Density of states near the Fermi level, distance to the site's neighbours and change in volume per atom of point defects in crystals that contain cobalt

The table lists density of states near the Fermi level, distance to the site's neighbours and change in volume per atom for 11 point defects in crystals that contain cobalt. All values were calculated with PBEsol in VASP 6.6.1.

| crystal | crystal structure | defect | DOS within 0.4 eV of the Fermi level (states/eV per atom) | mean distance to neighbours (Å) | change in volume (%) |
|---|---|---|---|---|---|
| Ti2NbCo9 | Cmmm | 5.56% Ni | 1.28 | 2.512 | 0.140 |
| ZrCo2 | cubic Laves | 25% Hf | 1.25 | 2.840 | −0.439 |
| Co | fcc | 3.7% Ni | 1.15 | 2.453 | −0.126 |
| FeCo3Ni3Pt | P-4m2 | Al-doped, cell of 32 atoms | 1.09 | 2.569 | 0.592 |
| Co3Cu3Pt2 | P-4m2 | 12.5% Ag | 1.00 | 2.582 | 0.230 |
| FeCoNiPt | Pmmm | 12.5% Zn | 0.82 | 2.605 | 0.669 |
| ZrCo2Si2 | I4/mmm | 25% Fe | 0.61 | 2.212 | 0.543 |
| HfCo2Si2 | I4/mmm | Ge-doped, cell of 25 atoms | 0.56 | 2.291 | 0.785 |
| Co2Ni2WSi7 | R3m | 14.3% Ga | 0.28 | 2.607 | 0.951 |
| CoNi3Si8 | Cmmm | As-doped, cell of 24 atoms | 0.25 | 2.580 | 1.889 |
| CoNiSi4 | P4/mmm | Cu-doped, cell of 24 atoms | 0.18 | 2.373 | 1.125 |

The density of states near the Fermi level ranges from 0.18 states/eV per atom for Cu-doped CoNiSi4 to 1.28 states/eV per atom for Ti2NbCo9 with 5.56% Ni. As a tendency, a higher density of states near the Fermi level goes with a smaller change in volume per atom. One exception involves Ti2NbCo9 with 5.56% Ni and ZrCo2 with 25% Hf. Of the two, Ti2NbCo9 with 5.56% Ni has the higher density of states near the Fermi level, 1.28 states/eV per atom to 1.25 states/eV per atom. Its change in volume per atom, at 0.140 %, is larger than the −0.439 % of ZrCo2 with 25% Hf.